## Surface energy, work function and mean nearest-neighbour distance of films that contain titanium

This brief covers 12 films that contain titanium. For each, it gives surface energy, work function and mean nearest-neighbour distance. The values come from PBEsol calculations run in the unnamed code.

| crystal | crystal structure | film | surface energy (J/m²) | work function (eV) | mean nearest-neighbour distance (Å) |
|---|---|---|---|---|---|
| HfTiCN(11-20) | R3m | 4.7 Å | 3.5 | 3.58 | 2.0982 |
| TiNi4Mo(110) | C2/m | 7.5 Å | 2.9 | 4.65 | 2.4373 |
| TiW(010) | Cmmm | 6.8 Å | 2.7 | 4.78 | 2.6743 |
| Ti2CS(11-20) | P6_3/mmc | 4.7 Å | 2.5 | 3.89 | 2.1467 |
| Ti3Ga(0001) | P6_3/mmc | 6.9 Å | 2.2 | 4.16 | 2.7365 |
| TiSi2(001) | Fddd | 10.6 Å | 2.1 | 3.78 | 2.5109 |
| TiGe2(100) | Fddd | 6.2 Å | 1.8 | 4.08 | 2.5425 |
| HfTiGe2(010) | P2_1/m | 11.4 Å | 1.7 | 3.78 | 2.5776 |
| Ti3Nb3Bi2(10-10) | R32 | 6.5 Å | 1.7 | 3.72 | 2.7227 |
| LaTiGe2(001) | Cmcm | 6.2 Å | 1.5 | 3.51 | 2.7072 |
| TiNiGe2(010) | Pmn2_1 | 11.5 Å | 1.3 | 4.06 | 2.4538 |
| TiNbO4(010) | Cmmm | 13.5 Å | 0.6 | 4.41 | 1.9389 |

Knowing the surface energy of a crystal here says little about its work function. For work function, TiW(010) leads with 4.78 eV. LaTiGe2(001) comes last with 3.51 eV.